Calculated formation energies of crystals of space group R3 that contain antimony

This table collects 16 crystals of space group R3 that contain antimony together with their formation energies. The values come from calculations with PBEsol, run in VASP. The mean atomic mass is worked out from the formula, not from the calculations.

```
crystal      mean atomic mass (u)  formation energy (eV/atom)
Li2BiSbO6                      44                      -1.539
GeSb2O6                        46                      -1.306
GaFeSb2O6                      47                      -1.421
SnSb2O6                        51                      -1.346
Fe2BiSbO6                      54                      -1.263
FeRuBiSbO6                     58                      -1.129
PbSb2O6                        61                      -1.259
AlGa5Sb3P3                     69                      -0.171
Na7Pt4Sb                       89                       0.044
AlGa4InSb6                     96                      -0.093
Ga2InSb3                      103                      -0.081
AlIn6Sb7                      112                      -0.076
Pd4Sb4Te3Se                   115                      -0.403
Pt4SbAs7                      119                      -0.521
GaAu4Sb                       163                       0.001
Pt4Pb7Sb                      196                      -0.144
```

As a general tendency, the formation energy is higher where the mean atomic mass is higher. The trend is not followed by Pt4SbAs7 and Na7Pt4Sb. The mean atomic mass of Pt4SbAs7 is higher (119 u, against 89 u for Na7Pt4Sb), while the formation energy of Pt4SbAs7, at -0.521 eV/atom, is lower than the 0.044 eV/atom of Na7Pt4Sb. Averaged over the 7 crystals that contain oxygen, the formation energy is -1.323 eV/atom. Over all the others, it is -0.160 eV/atom. Look at the series GeSb2O6 -1.306 eV/atom, SnSb2O6 -1.346 eV/atom, PbSb2O6 -1.259 eV/atom. Only one element is swapped, each time for the next one down its group, yet the formation energy does not move in one direction throughout.